All substitution energy, change in volume per atom and distance to the site's neighbours values for the 6 lead-doped crystals below were calculated in the unnamed code at the r2SCAN+rVV10 level.

```
crystal	crystal structure	defect	substitution energy (eV)	change in volume (%)	mean distance to neighbours (Å)
In2Si2O7	Fd-3m	Pb-doped, cell of 44 atoms	3.2	1.4	2.195
BaCu2O2	I4_1/amd	Pb-doped, cell of 30 atoms	1.1	3.7	2.430
Cr2WP3	P-6m2	Pb-doped, cell of 24 atoms	6.1	7.3	2.610
AgInTe2	I-42d	Pb-doped, cell of 32 atoms	1.0	1.2	2.990
Sb2TeSe2	R3m	Pb-doped, cell of 35 atoms	-0.5	0.4	3.045
As2Te3	C2/m	Pb-doped, cell of 30 atoms	-0.2	1.5	3.113
```

There is a general tendency for the distance to the site's neighbours to be smaller in crystals whose substitution energy is higher. The tendency does not hold for every pair. Pb-doped Cr2WP3 has the higher substitution energy (6.1 eV against 3.2 eV for Pb-doped In2Si2O7), yet its distance to the site's neighbours of 2.610 Å is larger than that of Pb-doped In2Si2O7, at 2.195 Å. Among the entries, Pb-doped Cr2WP3 has the highest substitution energy at 6.1 eV, while Pb-doped Sb2TeSe2 has the lowest, at −0.5 eV. Among the 3 crystals that contain tellurium, the substitution energy averages 0.1 eV, whereas the others give a mean of 3.5 eV.

All defects considered here are neutral, with energies given for atoms exchanged with the pure elements.